The table below lists the band gaps of 18 crystals that contain calcium, calculated with r2SCAN in VASP 6.6.1. Prior to the calculations, each structure was relaxed with LDA. Unlike the other columns, the mean atomic mass is taken from the formula rather than calculated.

```
crystal,band gap (eV),mean atomic mass (u)
Ca2ZrTiS2O4 (I4mm),2.702,34.74
BaCaVO4 (I4mm),0.000,41.76
CaTi2PbO6 (P4/mmm),2.431,43.90
Ca2TiRuO6 (P4/mmm),0.000,32.51
CaWO4 (I4_1/a),4.474,47.99
Ca2TaBiO6 (P4/mmm),0.000,56.61
BaCaTi2O6 (I-42m),2.445,36.91
SrCaHf2O6 (P4/mmm),4.386,58.07
BaCaTi2O6 (Pm),2.498,36.91
BaCaHf2O6 (I-42m),4.795,63.04
CaCuO2 (P4/mmm),0.000,33.91
Ca2TiMnO6 (P4/mmm),0.000,27.90
Ca2FeCoO6 (Fm-3m),0.000,29.09
CaHfH6 (C2/m),0.177,28.08
Ca2TaAlO6 (I4/m),4.601,38.41
Ca2TaSbO6 (I4/m),1.625,47.89
CaMoTe2Cl (I-4m2),0.000,85.34
CaCdSn (P-62m),0.000,90.40
```

The 15 crystals that contain oxygen have a mean band gap of 1.997 eV. The others average 0.059 eV. Across these crystals, mean atomic mass shows no clear dependence on band gap.